For 12 crystals of three elements, the maximum atomic spin moments were calculated with r2SCAN in the unnamed code, and the table gathers the results. These calculations start from structures that had already been relaxed with PBE. Unlike the other columns, the mean atomic mass comes straight from the formula rather than from the calculations.

\begin{tabular}{lrrr}
\hline
crystal & structure & mean atomic mass (u) & max. spin moment of an atom (μB) \\
\hline
BaEuO2 & P4/mmm & 80.32 & 6.75 \\
MnCo2Pd & P4mm & 69.81 & 3.71 \\
ScZr2V & Pmm2 & 69.59 & 2.37 \\
MgMnSe2 & R3m & 59.30 & 4.37 \\
HfNiO3 & R-3 & 57.04 & 1.67 \\
MnAl2Ag & P4/mmm & 54.19 & 2.83 \\
AlGaFe2 & P4/mmm & 52.10 & 2.15 \\
FeAgO2 & Cmcm & 48.93 & 3.89 \\
Nb3Cr2N5 & C2/m & 45.27 & 2.41 \\
FeSbO4 & I-4m2 & 40.27 & 3.86 \\
CaMnS2 & I4\_1/amd & 39.78 & 4.42 \\
Cr2GeO4 & spinel & 34.37 & 2.50 \\
\hline
\end{tabular}

No other crystal in the table reaches the maximum atomic spin moment of BaEuO2, 6.75 μB, and none falls below that of HfNiO3, 1.67 μB. Knowing the maximum atomic spin moment of a crystal here says little about its mean atomic mass. With maximum atomic spin moments of 2.37 μB and 2.41 μB, ScZr2V and Nb3Cr2N5 are almost level in maximum atomic spin moment, but not in mean atomic mass, where they reach 69.59 u and 45.27 u.